Crystals of four elements: minimum optical phonon frequency, bulk modulus and Debye temperature

Calculations with PET-OMat-S in UPET gave minimum optical phonon frequency, bulk modulus and Debye temperature for 16 crystals of four elements, as tabulated below.

| crystal | structure | min. optical phonon at Γ (cm⁻¹) | bulk modulus (GPa) | elastic Debye temperature (K) |
|---|---|---|---|---|
| CsRbSnCl6 | F-43m | 23.76 | 9 | 127.67 |
| CsGeI2Cl | Pmmm | -179.80 | 18 | 141.05 |
| RbSr3AsSe2 | P4/mmm | 15.92 | 28 | 202.07 |
| GaIn7Sb7As | R3m | 15.57 | 39 | 182.05 |
| GaIn2Sb2As | Imm2 | 41.83 | 42 | 214.72 |
| GaIn2Sb2As | Pmn2_1 | 31.79 | 43 | 216.65 |
| Mg5TeSe3S | Imm2 | 42.96 | 44 | 245.00 |
| Cu6TeSCl2 | C2 | 18.22 | 63 | 208.58 |
| Cu2B2Te3S | C2 | 55.98 | 77 | 331.09 |
| NiCu4AgBi2 | Pm | 50.93 | 91 | 204.56 |
| Si3Ge2SnC2 | Cmm2 | 62.06 | 93 | 387.98 |
| MnFe2Co3Ni2 | Pmmm | 147.07 | 125 | 454.85 |
| TiAlCoCu | P4mm | 142.63 | 137 | 430.27 |
| NiCuPdSn | Pmm2 | 79.12 | 140 | 263.52 |
| ZrVCo4Si4 | C2/m | 98.33 | 179 | 512.08 |
| CoNiCuPt | P4mm | 111.41 | 186 | 372.62 |

Minimum optical phonon frequency generally follows bulk modulus: crystals whose bulk modulus is higher mostly have a higher minimum optical phonon frequency. Compare GaIn7Sb7As and CsRbSnCl6: GaIn7Sb7As has the higher bulk modulus (39 GPa, 9 GPa), yet its minimum optical phonon frequency of 15.57 cm⁻¹ is lower than that of CsRbSnCl6, 23.76 cm⁻¹. Bulk modulus is highest for CoNiCuPt (186 GPa) and lowest for CsRbSnCl6 (9 GPa). Mean bulk modulus is 157 GPa for the 4 crystals that contain cobalt and 57 GPa for the rest.

Read negative frequencies in the table as imaginary modes. A structure with an imaginary mode is not stable in the form listed.